# Computed ionisation energy, minimum direct gap and electron affinity for films that contain magnesium

Listed below are 10 films that contain magnesium together with their ionisation energy, minimum direct gap and electron affinity. These values were obtained from calculations with HSE06@PBE performed in GPAW 26.7.0. Structural relaxation had been carried out separately, with PBEsol, prior to these calculations.

\begin{tabular}{lrrrrr}
\hline
crystal & crystal structure & film & ionisation energy (eV) & minimum direct gap (eV) & electron affinity (eV) \\
\hline
MgZn2Te3(11-20) & P3m1 & 8.7 Å & 5.89 & 2.8 & 3.0 \\
MgF2(100) & rutile & 11.6 Å & 11.36 & 8.9 & 2.6 \\
MgTaNbO6(100) & P-42\_1m & 4.7 Å & 9.24 & 5.1 & 4.2 \\
MgS(001) & rock salt & 10.4 Å & 6.24 & 4.4 & 2.2 \\
CaMg2Sb2(0001) & P-3m1 & 22.4 Å & 4.17 & 2.3 & 2.4 \\
Mg2Ge3O8(100) & – & 10 Å, Mg at the surface & 6.91 & 5.2 & 2.0 \\
Mg10Zn3Sn2O15(100) & – & 13 Å, Sn at the surface & 6.60 & 2.7 & 4.1 \\
CaMg2Bi2(0001) & P-3m1 & 7.6 Å & 4.17 & 1.3 & 2.9 \\
MgSiP2(110) & I-42d & 4.1 Å & 6.03 & 2.3 & 4.0 \\
MgAs2O6(100) & P4\_2/mnm & 4.5 Å & 9.73 & 4.3 & 5.5 \\
\hline
\end{tabular}

Of the crystals in the table, MgF2(100) had the largest minimum direct gap, at 8.9 eV, and CaMg2Bi2(0001) the smallest, at 1.3 eV. In most cases, a larger minimum direct gap was accompanied by a higher ionisation energy. An exception to this tendency was Mg2Ge3O8(100): its minimum direct gap was larger than that of MgAs2O6(100) (5.2 eV against 4.3 eV), yet its ionisation energy was lower (6.91 eV against 9.73 eV).